### A comparison of lattice parameter c and density across crystals of space group P2_1/c

This section turns to 8 crystals of space group P2_1/c, whose lattice parameter c and density were computed with PBE+D3(BJ) as implemented in CP2K and are listed in the table that follows.

<table>
<tr><th>crystal</th><th>c (Å)</th><th>density (g/cm³)</th></tr>
<tr><td>Ca2GeO4</td><td>9.27</td><td>3.6</td></tr>
<tr><td>K2Cd2O3</td><td>6.85</td><td>4.5</td></tr>
<tr><td>AgF2</td><td>5.90</td><td>5.3</td></tr>
<tr><td>P2S3</td><td>8.06</td><td>2.4</td></tr>
<tr><td>P2Se3</td><td>8.10</td><td>4.0</td></tr>
<tr><td>K2Zn2O3</td><td>6.37</td><td>4.0</td></tr>
<tr><td>P2Te3</td><td>6.85</td><td>5.1</td></tr>
<tr><td>Ca2SiO4</td><td>9.14</td><td>3.0</td></tr>
</table>

In most cases, a crystal whose lattice parameter c is larger than that of another has the lower density of the two, though some pairs depart from this pattern. An exception can be seen in Ca2GeO4 compared with P2S3, since Ca2GeO4 has a larger lattice parameter c (9.27 Å as opposed to 8.06 Å) but a higher density (3.6 g/cm³ as opposed to 2.4 g/cm³). Although the lattice parameter c of P2S3 (8.06 Å) is almost identical to that of P2Se3 (8.10 Å), the two differ markedly in density, with 2.4 g/cm³ against 4.0 g/cm³. Along P2S3 8.06 Å, P2Se3 8.10 Å, P2Te3 6.85 Å, where the changing element moves down its group, the lattice parameter c goes up at some steps and down at others. The largest lattice parameter c in the table is found for Ca2GeO4, namely 9.27 Å, and the smallest for AgF2, namely 5.90 Å.